# Calculated maximum gap near the Fermi level, maximum atomic spin moment, change in volume per atom and distance to the site's neighbours of fluorine-doped crystals that contain oxygen

Calculations with r2SCAN in VASP 6.6.1 were carried out for 7 fluorine-doped crystals that contain oxygen, and the resulting maximum gap near the Fermi level, maximum atomic spin moment, change in volume per atom and distance to the site's neighbours are tabulated below.

```
crystal,crystal structure,defect,max. gap near the Fermi level (eV),max. spin moment of an atom (μB),change in volume (%),mean distance to neighbours (Å)
Li3PO4,Pmn2_1,"F-doped, cell of 32 atoms",2.301,0.292,2.691,1.78
Cs3TaO8,I-42m,"F-doped, cell of 24 atoms",2.020,0.426,3.227,2.02
LiCrO2,R-3m,"F-doped, cell of 28 atoms",1.676,3.149,1.746,2.15
SiO2,I-42d,"F-doped, cell of 24 atoms",4.822,0.160,4.286,1.88
MgSiO3,R3c,"F-doped, cell of 40 atoms",3.774,0.348,3.851,2.05
YScO3,R32,"F-doped, cell of 30 atoms",4.723,0.180,1.072,2.38
TiSi2GeO8,Immm,"F-doped, cell of 36 atoms",2.080,0.316,0.775,2.03
```

- As a rule, though not without exceptions, the maximum gap near the Fermi level is smaller for those crystals whose maximum atomic spin moment is larger.
- The trend does not hold for F-doped MgSiO3 and F-doped Li3PO4: although F-doped MgSiO3 has the larger maximum atomic spin moment of the two (0.348 μB against 0.292 μB), its maximum gap near the Fermi level of 3.774 eV is larger than the 2.301 eV of F-doped Li3PO4.
- The maximum atomic spin moment ranges from 0.160 μB for F-doped SiO2 to 3.149 μB for F-doped LiCrO2.